This section turns to 13 crystals that contain nickel, whose volume per atom and formation energy were computed with PBE as implemented in VASP 6.6.1 and are listed in the table that follows.

| crystal | volume per atom (Å³) | formation energy (eV/atom) |
|---|---|---|
| Y4ZrNi25 (Cmmm) | 13.36 | -0.321 |
| Er3Ni6Si2 (Im-3m) | 15.02 | -0.684 |
| Zr2Ni (I4/mcm) | 18.45 | -0.336 |
| Mn2Ni3Cu3 (P-4m2) | 11.95 | -0.039 |
| Hf2Ni3Si (P6_3/mmc) | 13.91 | -0.656 |
| Co2NiSi2 (P-4c2) | 12.05 | -0.130 |
| Tm3Tl2Ni6 (Im-3m) | 17.26 | -0.279 |
| Tb3MnNiB6 (P6_3/m) | 14.21 | -0.271 |
| NiPd (R-3m) | 13.34 | 0.060 |
| SrNi3As (P4/nmm) | 16.62 | -0.315 |
| BaNi2AsP (Cmmm) | 19.72 | -0.729 |
| PrFe4Ni5Sn2 (P4/mbm) | 14.33 | -0.112 |
| Pr2NiSi2 (C2/m) | 21.28 | -0.696 |

The formation energy and the volume per atom tend to run in opposite directions here: a higher formation energy usually goes together with a smaller volume per atom. An exception can be seen in Tm3Tl2Ni6 compared with Hf2Ni3Si, since Tm3Tl2Ni6 has a higher formation energy (-0.279 eV/atom as opposed to -0.656 eV/atom) but a larger volume per atom (17.26 Å³ as opposed to 13.91 Å³).